Crystals that contain carbon: density and mean nearest-neighbour distance

Here we collect 8 crystals that contain carbon and list their density and mean nearest-neighbour distance. All values were calculated with SevenNet-0, using SevenNet.

```
crystal     structure  density (g/cm³)  mean nearest-neighbour distance (Å)
Sn15C            Amm2            5.509                                 2.71
Ta3AlC2      P6_3/mmc           12.257                                 2.31
Ta2Nb3C2N3       Amm2           10.345                                 2.25
HfTiC2           R-3m            9.084                                 2.24
TiC         rock salt            4.881                                 2.17
Ga2CO            P3m1            5.455                                 1.97
SiGe3C4         P-43m            5.190                                 1.94
SnC2O6             C2            4.228                                 1.45
```

The density runs from 4.228 g/cm³ for SnC2O6 up to 12.257 g/cm³ for Ta3AlC2. You will see that density and mean nearest-neighbour distance tend to rise together: where the density is higher, the mean nearest-neighbour distance is mostly larger as well.

Ta2Nb3C2N3 and Sn15C run against this: Ta2Nb3C2N3 has the higher density (10.345 g/cm³ against 5.509 g/cm³), yet its mean nearest-neighbour distance is smaller (2.25 Å against 2.71 Å). Sn15C and Ga2CO have nearly the same density, 5.509 g/cm³ and 5.455 g/cm³, but clearly different mean nearest-neighbour distances: 2.71 Å and 1.97 Å.